**Distance to the site's neighbours and maximum gap near the Fermi level of point defects in crystals that contain hafnium**

The distance to the site's neighbours and maximum gap near the Fermi level given here for 11 point defects in crystals that contain hafnium were calculated, with PBE as the method and CP2K 2026.2 as the code.

```
crystal	crystal structure	defect	mean distance to neighbours (Å)	max. gap near the Fermi level (eV)
HfO2	Pca2_1	12.5% Zr	2.177	4.24
ZrHfO4	Pc	6.25% F	2.210	3.76
HfSiO4	F-43m	Ag-doped, cell of 24 atoms	1.976	2.77
HfGeO4	Cmmm	25% F, −0.8% biaxial strain in the (010) plane	2.086	1.92
HfGeSn2O8	Cmm2	Ga-doped, cell of 24 atoms	2.041	1.61
HfS2	–	Br-doped, sheet, cell of 36 atoms	2.854	1.43
HfTiO4	Pmma	12.5% Pd	2.034	1.30
HfSeS	–	Cl-doped, sheet, cell of 27 atoms	2.703	1.09
HfSn3O8	C2/m	12.5% N	2.139	1.05
HfSe2	–	Pt-doped, sheet, cell of 36 atoms	2.589	0.68
HfTi3O8	P2/m	12.5% N	2.098	0.42
```

We see no clear connection between the distance to the site's neighbours and the maximum gap near the Fermi level among these crystals. The distance to the site's neighbours ranges from 1.976 Å for Ag-doped HfSiO4 to 2.854 Å for Br-doped HfS2.